Below are layer spacing, mean nearest-neighbour distance and energy above the bulk of 16 sheets that contain sulfur, calculated with PET-OMAD-S+D3(BJ) using UPET.

| crystal | form | layer spacing (Å) | mean nearest-neighbour distance (Å) | energy above the bulk (J/m²) |
|---|---|---|---|---|
| WMo2Se4S2 | 2 layers | 6.0909 | 2.45 | 0.895 |
| Bi4Te3S3 | 2 layers | 9.8734 | 2.83 | 0.593 |
| Bi2S2O | 2 layers | 13.5962 | 2.48 | 0.915 |
| Mo3SeS5 | 2 layers | 5.8781 | 2.39 | 0.909 |
| YBi2SbS6 | 2 layers | 8.8736 | 2.65 | 0.530 |
| MoSeS | 5 layers | 6.0273 | 2.42 | 0.905 |
| Bi2Sb2Te3S3 | 2 layers | 9.3710 | 2.79 | 0.652 |
| W2Se3S | 2 layers | 6.1760 | 2.45 | 0.951 |
| Sb4SeS5 | 2 layers | 8.9493 | 2.68 | 0.600 |
| Sb4Te3S3 | 2 layers | 9.5071 | 2.74 | 0.691 |
| WS2 | 4 layers | 5.8963 | 2.39 | 0.956 |
| Sb2S3 | 2 layers | 8.8844 | 2.68 | 0.587 |
| Sb2TeSeS | 3 layers | 9.2667 | 2.79 | 0.708 |
| In3Se2S | 2 layers | 8.0019 | 2.57 | 0.496 |
| W2SeS3 | 4 layers | 5.9679 | 2.41 | 0.942 |
| WMo2S6 | 2 layers | 5.8258 | 2.38 | 0.920 |

On the whole, mean nearest-neighbour distance runs against energy above the bulk: where the energy above the bulk is higher, the mean nearest-neighbour distance tends to be smaller. The trend does not hold for Sb2TeSeS and In3Se2S. Although the energy above the bulk of Sb2TeSeS is higher (0.708 J/m² versus 0.496 J/m²), its mean nearest-neighbour distance is larger (2.79 Å versus 2.57 Å). For the 5 entries that contain tungsten, the mean energy above the bulk comes to 0.933 J/m², while the rest come to 0.690 J/m².